Computed band gap and surface energy relative to the bulk and H2 for a set of films that contain silicon

Listed: band gap and surface energy relative to the bulk and H2 of 9 films that contain silicon. All values were calculated with PBEsol in VASP.

\begin{tabular}{lrrrr}
\hline
crystal & crystal structure & film & band gap (eV) & surface energy against bulk and H2 (J/m²) \\
\hline
Si5Sn(11-20) & P3m1 & 5.9 Å, H-capped & 1.377 & 0.13 \\
Si3Ge(110) & Pmn2\_1 & 10.4 Å, H-capped & 1.256 & 0.28 \\
SiGe2(11-20) & P3m1 & 7.9 Å, H-capped & 1.150 & 0.26 \\
Si3GeSn2(11-20) & P3m1 & 8.3 Å, H-capped & 1.137 & 0.23 \\
SiGe(001) & C2/c & 13.9 Å, H-capped & 0.890 & 0.51 \\
Si5C(100) & I-4m2 & 3.6 Å, H-capped & 0.820 & -0.14 \\
Si3Ge2Sn(010) & Imm2 & 8.1 Å, H-capped & 0.807 & 0.25 \\
Si4GeSn(010) & Imm2 & 8.0 Å, H-capped & 0.782 & 0.21 \\
SiGe2Sn(010) & Fmm2 & 9.9 Å, H-capped & 0.531 & 0.41 \\
\hline
\end{tabular}

The surface energy relative to the bulk and H2 ranges from -0.14 J/m² for Si5C(100) to 0.51 J/m² for SiGe(001). The surface energy relative to the bulk and H2 is of no clear help in judging the band gap for these crystals.